Results for crystals that contain lutetium: density, minimum direct gap and volume per atom

Using r2SCAN in GPAW, we obtain the density, minimum direct gap and volume per atom of 8 crystals that contain lutetium. The table below lists the results.

| crystal | structure | density (g/cm³) | minimum direct gap (eV) | volume per atom (Å³) |
|---|---|---|---|---|
| LaLuSc2O6 | P-3m1 | 5.888 | 3.55 | 14.096 |
| LuVO4 | I4_1/amd | 6.279 | 3.32 | 12.777 |
| LuF3 | P-3m1 | 6.927 | 7.38 | 13.902 |
| Ba2LuNbO6 | Fm-3m | 7.175 | 3.53 | 14.777 |
| LaLuAl2O6 | R32 | 7.327 | 5.45 | 10.512 |
| LuNbO4 | P-4m2 | 8.215 | 2.41 | 11.181 |
| LuNiSb | half-Heusler | 9.797 | 1.32 | 20.080 |
| LuNiBi | half-Heusler | 11.470 | 0.53 | 21.360 |

The table shows a general tendency for the minimum direct gap to decrease as the density increases, although not in every case. LaLuAl2O6 and LuVO4 go against this tendency: LaLuAl2O6 has the higher density (7.327 g/cm³ against 6.279 g/cm³), yet its minimum direct gap is larger (5.45 eV against 3.32 eV). LuF3 has the largest minimum direct gap in the table, 7.38 eV, and LuNiBi has the smallest, 0.53 eV.